A table of band gaps for crystals of space group P-4m2

The band gaps given below for 16 crystals of space group P-4m2 come from calculations with rSCAN in GPAW. The crystal structures had been relaxed beforehand with PBE. The mean atomic mass is not a result of the calculations but follows directly from the formula.

```
crystal  band gap (eV)  mean atomic mass (u)
Cd2TeSe           0.80                107.85
GaInSb2           0.00                107.02
Sb2AsP            0.00                 87.35
GaAlSb2           0.65                 85.06
LuTaO4            2.48                 69.99
InBAs2            0.00                 68.87
Mg2PbP2           0.00                 63.55
GaAlAs2           1.31                 61.64
HfSnO4            2.29                 60.20
ZrHfO4            4.76                 55.62
HfGeO4            1.34                 52.52
Al2AsP            1.58                 39.96
GaAlP2            1.93                 39.66
ZrGeO4            1.35                 37.98
GaAlN2            3.28                 31.18
ZrSiO4            2.84                 30.55
```

There is a general tendency for the mean atomic mass to be lower where the band gap is larger. LuTaO4 and HfGeO4 run against this tendency. Although the band gap of LuTaO4 is larger, 2.48 eV as against 1.34 eV, its mean atomic mass (69.99 u) is higher than that of HfGeO4 (52.52 u). Going down the group in the series GaAlN2 3.28 eV, GaAlP2 1.93 eV, GaAlAs2 1.31 eV, GaAlSb2 0.65 eV, the band gap falls at every step.